Computed effective electron mass and minimum direct gap of crystals of three elements

For 11 crystals of three elements we compute the effective electron mass and minimum direct gap with WC in FLEUR MaX-R8.1. The table gives the values. Before these calculations, we relax the crystal structures with r2SCAN. We compute the mean atomic mass from the formula rather than from the simulations.

```
crystal          mean atomic mass (u)  electron mass (mₑ)  minimum direct gap (eV)
K3I2Cl (P-3m1)                     68                0.36                     3.79
LaLuO3 (R-3c)                      72                0.59                     3.78
LuYO3 (R-3c)                       62                0.45                     2.99
Zn3BeS4 (P-43m)                    42                0.22                     2.65
ZrSnO3 (P4mm)                      52                0.35                     2.08
LaTlSe2 (R-3m)                    125                1.35                     2.03
CaZnO2 (P-4m2)                     34                0.26                     1.82
ScInS2 (R-3m)                      56                0.89                     1.24
K3BrO (Pm-3m)                      43                0.35                     0.97
Sc5InN6 (C2/m)                     35                0.27                     0.48
Sc3C2F (P-3m1)                     30                0.33                     0.41
```

In most cases a higher mean atomic mass comes with a larger effective electron mass. Zn3BeS4 departs from this tendency. Its mean atomic mass is higher than that of Sc3C2F (42 u against 30 u), but its effective electron mass is smaller (0.22 mₑ against 0.33 mₑ). Another exception concerns K3I2Cl and ScInS2. The mean atomic mass of K3I2Cl reaches 68 u, while that of ScInS2 is 56 u, but the effective electron mass of K3I2Cl is smaller at 0.36 mₑ compared with 0.89 mₑ for ScInS2.